## Calculated minimum direct gaps of crystals that contain nitrogen

Calculations with G0W0@PBE in VASP 6.6.1 gave the minimum direct gaps listed here for 8 crystals that contain nitrogen. The structures had been relaxed beforehand with r2SCAN. The mean atomic mass was not a calculated result but followed from the formula.

```
crystal    structure  mean atomic mass (u)  minimum direct gap (eV)
NaNO3            R3m                  17.0                    6.457
CaCN2           R-3m                  20.0                    6.130
ScAlBN3         P3m1                  20.8                    4.012
ScGa2BN4        P3m1                  31.4                    3.554
ScGaN2          P3m1                  35.7                    3.113
GaN         wurtzite                  41.9                    3.124
ZnGa2SnN4         Pm                  47.4                    0.975
Ga3InN4         P3m1                  47.5                    1.458
```

A larger minimum direct gap tended to go with a lower mean atomic mass. One exception was GaN: its minimum direct gap was larger than that of ScGaN2 (3.124 eV against 3.113 eV), yet its mean atomic mass was higher (41.9 u against 35.7 u).

The smallest minimum direct gap in the table belonged to ZnGa2SnN4 (0.975 eV), the largest to NaNO3 (6.457 eV). For the crystals that contain gallium, 5 in all, the mean minimum direct gap came to 2.445 eV. The others averaged 5.533 eV. Whether all of these crystals can be made was not settled by the calculations, and some are known only on paper.